We calculated the minimum direct gap, refractive index and birefringence of 6 crystals that contain zirconium with PBEsol, using VASP 6.6.1, and the results are listed below. The mean atomic mass does not come out of the calculations but follows from the chemical formula.

```
crystal               minimum direct gap (eV)  long-wavelength refractive index  birefringence, extraordinary less ordinary index  mean atomic mass (u)
ZrCoP (half-Heusler)                     2.01                             4.179                                            0.0000                    60
ZrHfTiPb3O9 (P3m1)                       2.79                             2.570                                           -0.0782                    72
SrZrSO2 (P4/mmm)                         2.36                             2.405                                            0.0415                    49
ZrHfO4 (P4/mmm)                          3.36                             2.363                                            0.0021                    56
Ca2ZrTiO6 (Fm-3m)                        2.45                             2.316                                            0.0000                    32
SrZrO3 (R3m)                             3.80                             2.141                                           -0.0117                    45
```

The minimum direct gap ranges from 2.01 eV for ZrCoP up to 3.80 eV for SrZrO3. On the whole, a larger minimum direct gap goes with a lower refractive index in this table. Expect some exceptions. The tendency does not hold for ZrHfTiPb3O9 and SrZrSO2. The minimum direct gap of ZrHfTiPb3O9 is 2.79 eV and that of SrZrSO2 is 2.36 eV, but the refractive index of ZrHfTiPb3O9 (2.570) is higher than that of SrZrSO2 (2.405).